We list below the minimum optical phonon frequency and mean nearest-neighbour distance of 11 crystals that contain tin. None of these numbers is measured: all come from PET-MAD-S 1.6 calculations run in UPET.

| crystal | structure | min. optical phonon at Γ (cm⁻¹) | mean nearest-neighbour distance (Å) |
|---|---|---|---|
| CdSn2Pb2Te5 | P4mm | -41.64 | 3.0673 |
| InAg2Sn | P3m1 | -27.77 | 2.9805 |
| Sn2Pb2SeS3 | R3m | -26.10 | 2.9595 |
| Sr3SnO | Pm-3m | 88.55 | 2.7905 |
| Pd12Sn3Sb | Fmm2 | 44.10 | 2.7699 |
| In2SnTe2S2 | I-4m2 | -139.31 | 2.6540 |
| Si7Ge4Sn | Cm | 51.90 | 2.3904 |
| SiSn2C | P-4m2 | 96.25 | 2.3362 |
| Sn2NClF4 | Pmmm | -257.33 | 2.1040 |
| Cu2SnO3 | Imm2 | -37.48 | 1.9816 |
| GeSn3C6 | Cm | -51.47 | 1.7736 |

If we sort the crystals by minimum optical phonon frequency, their mean nearest-neighbour distance follows no clear pattern. Of all the crystals in the table, SiSn2C has the highest minimum optical phonon frequency, 96.25 cm⁻¹, and Sn2NClF4 the lowest, -257.33 cm⁻¹. When you read the phonon frequencies below, look first for negative numbers. By convention these denote imaginary frequencies, which show that the structure in this form is not stable.